### Computed formation energy and elastic constant C12 for crystals that contain lead

All entries in the table come from PET-OMat-S calculations in UPET 0.3.1 and give the formation energy and elastic constant C12 of 12 crystals that contain lead.

| crystal | formation energy (eV/atom) | C12 (GPa) |
|---|---|---|
| Li2Pb (cubic Laves) | −0.1687 | 20.2 |
| SnPbSe2 (R-3m) | −0.5022 | 24.6 |
| Pt6Si2Pb (P-6) | −0.3961 | 177.1 |
| RuPbP2 (R3m) | 0.0541 | 76.7 |
| InPb3 (Fm-3m) | 0.0067 | 36.8 |
| Mg4PbAs2P2 (P4/mmm) | −0.2629 | 19.3 |
| SnPb (rock salt) | 0.1429 | 15.3 |
| GePb3C2 (I-4m2) | 1.1301 | 36.6 |
| AuPb (NiAs type) | −0.0914 | 68.4 |
| Cr6GaPb (Pm-3) | 0.3473 | 101.3 |
| MgPbBi2 (P4/mmm) | −0.0016 | 46.7 |
| HgPbTe2 (R-3m) | −0.1835 | 36.2 |

Values of elastic constant C12 range from 15.3 GPa for SnPb to 177.1 GPa for Pt6Si2Pb. No clear trend connects elastic constant C12 with formation energy in this set. For GePb3C2 and HgPbTe2, the elastic constant C12 is almost the same, 36.6 GPa and 36.2 GPa, whereas the formation energy is clearly different, 1.1301 eV/atom and −0.1835 eV/atom.